### Point defects in crystals that contain oxygen: calculated maximum atomic spin moment and gap between filled and empty levels

Listed below are 8 point defects in crystals that contain oxygen together with their maximum atomic spin moment and gap between filled and empty levels, as calculated with vdW-DF in SIESTA 5.4.2. Before these calculations, all structures were relaxed with r2SCAN.

```json
[
  {"crystal": "Na2MoO4", "crystal structure": "spinel", "defect": "Mo vacancy, cell of 27 atoms", "max. spin moment of an atom (μB)": 1.5, "gap between filled and empty levels (eV)": 1.842},
  {"crystal": "K3NbO8", "crystal structure": "I-42m", "defect": "N-doped, cell of 24 atoms", "max. spin moment of an atom (μB)": 0.7, "gap between filled and empty levels (eV)": 1.458},
  {"crystal": "InBO3", "crystal structure": "R-3c", "defect": "B vacancy, cell of 39 atoms", "max. spin moment of an atom (μB)": 0.9, "gap between filled and empty levels (eV)": 0.536},
  {"crystal": "CaMoO4", "crystal structure": "I4_1/a", "defect": "12.5% N", "max. spin moment of an atom (μB)": 0.6, "gap between filled and empty levels (eV)": 0.479},
  {"crystal": "Mg3ZnO4", "crystal structure": "Pm-3m", "defect": "Cu-doped, cell of 32 atoms", "max. spin moment of an atom (μB)": 0.6, "gap between filled and empty levels (eV)": 0.139},
  {"crystal": "KLaTi2O6", "crystal structure": "P4/mmm", "defect": "N-doped, cell of 40 atoms", "max. spin moment of an atom (μB)": 0.7, "gap between filled and empty levels (eV)": 0.000},
  {"crystal": "MgZnO2", "crystal structure": "Pm", "defect": "Mg vacancy (site 3 of 3), cell of 23 atoms", "max. spin moment of an atom (μB)": 0.5, "gap between filled and empty levels (eV)": 0.000},
  {"crystal": "Sr3V2O8", "crystal structure": "R-3m", "defect": "Mo-doped, cell of 26 atoms", "max. spin moment of an atom (μB)": 0.6, "gap between filled and empty levels (eV)": 0.000}
]
```

Crystals with a larger gap between filled and empty levels mostly show a larger maximum atomic spin moment too, even if a few do not follow this pattern. A counterexample is provided by CaMoO4 with 12.5% N and N-doped KLaTi2O6. With a gap between filled and empty levels of 0.479 eV, CaMoO4 with 12.5% N lies above N-doped KLaTi2O6 at 0.000 eV, but its maximum atomic spin moment, at 0.6 μB, is smaller than the 0.7 μB found for N-doped KLaTi2O6.